# Maximum atomic spin moment, maximum gap near the Fermi level and defect formation energy across tin vacancies

The numbers below are calculated, not measured. They give maximum atomic spin moment, maximum gap near the Fermi level and defect formation energy for 18 tin vacancies, from r2SCAN runs in VASP 6.6.1.

```
crystal     crystal structure                                       defect  max. spin moment of an atom (μB)  max. gap near the Fermi level (eV)  defect formation energy (eV)
SnC               zinc blende                 Sn vacancy, cell of 31 atoms                              0.43                                 0.4                          7.22
ZnSnO3                    R32                 Sn vacancy, cell of 39 atoms                              0.38                                 1.7                         10.58
SnSiO4                     Pc                 Sn vacancy, cell of 23 atoms                              0.50                                 1.9                         10.04
Cd2GeSnO6                  R3                 Sn vacancy, cell of 39 atoms                              0.55                                 1.4                         10.40
KSnP                   P6_3mc                 Sn vacancy, cell of 23 atoms                              0.26                                 0.6                          2.79
Sn2SO3                   R-3m   Sn vacancy (6-fold site), cell of 23 atoms                              0.63                                 2.0                         10.13
SiGe2Sn3N8                 Pm   Sn vacancy (site 1 of 3), cell of 27 atoms                              0.65                                 0.7                          7.72
Os3Sn15O14                 Cm  Sn vacancy (site 5 of 11), cell of 31 atoms                              0.46                                 0.6                          4.96
Cd2SnO4                  Pbam                 Sn vacancy, cell of 27 atoms                              0.71                                 0.4                         11.32
Ge2SnN4                P2_1/m                 Sn vacancy, cell of 27 atoms                              0.63                                 0.5                          7.62
GeSn3O8                  Immm   Sn vacancy (site 2 of 2), cell of 23 atoms                              0.69                                 0.7                         12.12
HfSn3O8                  Cmmm   Sn vacancy (site 2 of 2), cell of 23 atoms                              0.66                                 2.3                         12.61
MgSnP2                  I-42d                 Sn vacancy, cell of 31 atoms                              0.22                                 0.9                          5.49
SiGeSn2O8                  P2   Sn vacancy (site 1 of 2), cell of 47 atoms                              0.68                                 2.0                         11.77
SnO2                 I4_1/amd                 Sn vacancy, cell of 29 atoms                              0.69                                 1.3                         12.75
SiGe3Sn2N8                R3m   Sn vacancy (6-fold site), cell of 27 atoms                              0.47                                 0.5                          6.56
Si3SnC4                 P-43m                 Sn vacancy, cell of 63 atoms                              0.26                                 1.0                          5.05
CdSnO3                    R32                 Sn vacancy, cell of 29 atoms                              0.49                                 0.7                         11.09
```

The largest maximum atomic spin moment in the table belongs to the Sn vacancy in Cd2SnO4 (0.71 μB). The smallest belongs to the Sn vacancy in MgSnP2 (0.22 μB). There is a rough trend. A larger maximum atomic spin moment mostly comes with a higher defect formation energy. It doesn't hold for every pair. The Sn vacancy in SiGe2Sn3N8 has a maximum atomic spin moment of 0.65 μB and the Sn vacancy in CdSnO3 one of 0.49 μB. Still, the defect formation energy of the Sn vacancy in SiGe2Sn3N8 (7.72 eV) is lower than that of the Sn vacancy in CdSnO3 (11.09 eV). I split the table. The 11 crystals that contain oxygen average 0.59 μB in maximum atomic spin moment. The remaining ones average 0.42 μB. The maximum atomic spin moment is almost equal for the Sn vacancy in SiGe2Sn3N8 (0.65 μB) and the Sn vacancy in HfSn3O8 (0.66 μB). The defect formation energy is not. It is 7.72 eV for the Sn vacancy in SiGe2Sn3N8 and 12.61 eV for the Sn vacancy in HfSn3O8. The energies are for neutral defects, with atoms exchanged with the pure elements.